### Table of density and volume per atom for crystals that contain oxygen

The table lists the density and volume per atom of 13 crystals that contain oxygen, calculated with PBE in the unnamed code. The mean atomic mass is not a calculated result but follows directly from the chemical formula.

| crystal | mean atomic mass (u) | density (g/cm³) | volume per atom (Å³) |
|---|---|---|---|
| AlO4 (P-43m) | 18.20 | 2.4 | 12.6 |
| La3O2 (I4/mmm) | 89.75 | 3.5 | 42.4 |
| Al2O3 (corundum) | 20.39 | 3.9 | 8.8 |
| Ba7O (Fm-3m) | 122.16 | 3.9 | 52.4 |
| ScTi2O2 (P6_3/mmc) | 34.54 | 4.8 | 11.9 |
| MnSnO4 (P4/mmm) | 39.61 | 5.3 | 12.4 |
| LuY3O2 (R-3m) | 78.95 | 5.6 | 23.4 |
| Ni3O (ReO3 type) | 48.02 | 6.1 | 13.1 |
| GeSn3O8 (Cmmm) | 46.40 | 6.5 | 11.8 |
| Zn3In4O (R3m) | 83.93 | 6.6 | 21.2 |
| Sn3O2 (R-3c) | 77.63 | 6.6 | 19.5 |
| SnBi2O5 (P4/mmm) | 77.08 | 7.0 | 18.2 |
| Hg2O (F-43m) | 139.06 | 11.0 | 21.0 |

Crystals with a larger volume per atom tend to have a higher mean atomic mass as well. An exception to this tendency is AlO4: its volume per atom is larger than that of GeSn3O8 (12.6 Å³ against 11.8 Å³), yet its mean atomic mass is lower (18.20 u against 46.40 u).